Computed values: densities of states at the Fermi level of crystals of three elements

The unnamed code was used with r2SCAN+SOC to calculate the densities of states at the Fermi level of 7 crystals of three elements. The table gives the results. The structures used here come from an earlier relaxation with PBE. The mean atomic mass is not a calculated result. It follows from the formula.

| crystal | structure | mean atomic mass (u) | DOS at the Fermi level (states/eV per atom) |
|---|---|---|---|
| AgAuPd2 | C2/m | 129 | 0.53 |
| TaInB4 | Pmmm | 57 | 0.24 |
| TaGaB4 | Pmmm | 49 | 0.20 |
| TaZnB4 | Pmmm | 48 | 0.17 |
| TaAlB4 | Pmmm | 42 | 0.19 |
| Si2GeC | P6_3mc | 35 | 0.17 |
| LaB5C | P4mm | 29 | 0.20 |

Crystals with a higher mean atomic mass mostly have a higher density of states at the Fermi level as well. TaZnB4 and LaB5C break the tendency. With 48 u, the mean atomic mass of TaZnB4 is higher than the 29 u of LaB5C. Its density of states at the Fermi level, 0.17 states/eV per atom, is lower than the 0.20 states/eV per atom of LaB5C. Consider TaAlB4 0.19 states/eV per atom, TaGaB4 0.20 states/eV per atom, TaInB4 0.24 states/eV per atom. Only one element changes, moving down a group. Each step raises the density of states at the Fermi level.